Listed are 6 crystals that contain sodium together with their density, band gap and mean nearest-neighbour distance. The numbers come from calculations with LDA, run in GPAW.

\begin{tabular}{lrrr}
\hline
crystal & density (g/cm³) & band gap (eV) & mean nearest-neighbour distance (Å) \\
\hline
NaTiS2 (R-3m) & 3.31 & 0.000 & 2.514 \\
NaTiSe2 (R-3m) & 4.88 & 0.000 & 2.639 \\
NaSbSe2 (R-3m) & 5.16 & 0.566 & 2.874 \\
NaNbSe2 (P6\_3/mmc) & 5.89 & 0.466 & 2.657 \\
NaTiO2 (R-3m) & 4.26 & 0.000 & 2.105 \\
NaCuTe (P4/nmm) & 5.66 & 0.731 & 2.785 \\
\hline
\end{tabular}

Among these crystals, 3 contain titanium. Their mean band gap is 0.000 eV, while the rest have a mean band gap of 0.588 eV. There is a general tendency for a larger band gap to go with a larger mean nearest-neighbour distance. Do not expect it to hold for every pair. There are exceptions, NaCuTe among them. Its band gap (0.731 eV) is larger than that of NaSbSe2 (0.566 eV), while its mean nearest-neighbour distance (2.785 Å) is smaller than that of NaSbSe2 (2.874 Å). Bear in mind that LDA tends to give band gaps below the measured values.